Below are work function and energy above the bulk of 6 sheets that contain tellurium, all computed with rev-vdW-DF2 in Quantum ESPRESSO 7.5.

| crystal | form | work function (eV) | energy above the bulk (J/m²) |
|---|---|---|---|
| NiSb2Te4 | 2 layers | 4.4 | 0.440 |
| AlCuSb4Te8 | 2 layers | 4.6 | 0.402 |
| MoTe2 | 2 layers | 4.7 | 0.370 |
| PtTe | 3 layers | 4.8 | 0.642 |
| ZrHfTe2S2 | 3 layers | 5.2 | 0.340 |
| HgPbTe2 | 2 layers | 5.4 | 0.288 |

As energy above the bulk rises, work function mostly falls. Compare PtTe with AlCuSb4Te8. With 0.642 J/m², PtTe has the higher energy above the bulk (against 0.402 J/m²), yet its work function of 4.8 eV is larger than the 4.6 eV of AlCuSb4Te8. Of all entries, HgPbTe2 has the largest work function (5.4 eV) and NiSb2Te4 the smallest (4.4 eV).